# Calculated volume per atom, formation energy and minimum direct gap of crystals that contain oxygen

Calculations with PBE in VASP were made for 12 crystals that contain oxygen, and the volume per atom, formation energy and minimum direct gap obtained from them are listed below.

```
crystal	volume per atom (Å³)	formation energy (eV/atom)	minimum direct gap (eV)
MgZn2Cd2O5 (R3m)	14.09	-1.4590	0.296
BaPbO2 (P4/mmm)	20.16	-1.7369	0.760
HfSiN2O (P2_1)	15.85	-1.8281	3.726
HfGe2SnO8 (P-4m2)	11.00	-1.8515	0.809
NbInO4 (Cmc2_1)	13.54	-2.1688	2.455
Ba2Sr2RuMoO8 (Amm2)	15.01	-2.3221	0.560
Ti2O3 (R-3m)	23.52	-2.5471	0.615
HfSnO4 (I4_1md)	12.69	-2.5667	2.070
K2TaNbO6 (P-31c)	15.83	-2.5969	3.787
LuGaO3 (R-3)	11.78	-2.6924	3.868
Sr2CaO3 (P-3m1)	16.45	-2.7918	3.524
LaSc3O6 (R3)	13.00	-3.4898	4.249
```

The largest minimum direct gap in the table was that of LaSc3O6, 4.249 eV, and the smallest was that of MgZn2Cd2O5, 0.296 eV. Where the minimum direct gap was larger, the formation energy was mostly lower. This did not hold for HfSiN2O and Ti2O3. The minimum direct gap of HfSiN2O was larger (3.726 eV against 0.615 eV), while its formation energy was higher (-1.8281 eV/atom against -2.5471 eV/atom).

The volumes from PBE were expected to be slightly larger than measured, and the densities correspondingly slightly smaller.